**Point defects in crystals that contain titanium compared by distance to the site's neighbours, gap between filled and empty levels, substitution energy and maximum atomic spin moment**

For 6 point defects in crystals that contain titanium, distance to the site's neighbours, gap between filled and empty levels, substitution energy and maximum atomic spin moment were calculated with r2SCAN+D3(BJ)-ATM in the unnamed code and are tabulated below.

| crystal | crystal structure | defect | mean distance to neighbours (Å) | gap between filled and empty levels (eV) | substitution energy (eV) | max. spin moment of an atom (μB) |
|---|---|---|---|---|---|---|
| SrTiO3 | I4/mcm | Rh-doped, cell of 40 atoms | 2.74 | 1.18 | 8.93 | 2.276 |
| ZrHf2TiO8 | P-42m | Ta-doped, cell of 48 atoms | 2.18 | 0.31 | 3.09 | 0.346 |
| TiO2 | I4_1/amd | Bi-doped, cell of 30 atoms | 2.15 | 0.27 | 8.29 | 0.148 |
| TiS2 | CdI2 type | V-doped, cell of 27 atoms | 2.38 | 0.00 | 1.70 | 0.983 |
| Hf3TiO8 | P-43m | Y-doped, cell of 48 atoms | 2.12 | 0.00 | 2.32 | 0.045 |
| TiZnO3 | R-3 | Ag-doped, cell of 40 atoms | 2.23 | 0.00 | 4.04 | 0.449 |

Gap between filled and empty levels and substitution energy tend to increase together across the table. Counter to this, the substitution energy of Ta-doped ZrHf2TiO8 (3.09 eV) is lower than that of Bi-doped TiO2 (8.29 eV), although Ta-doped ZrHf2TiO8 has the larger gap between filled and empty levels (0.31 eV against 0.27 eV).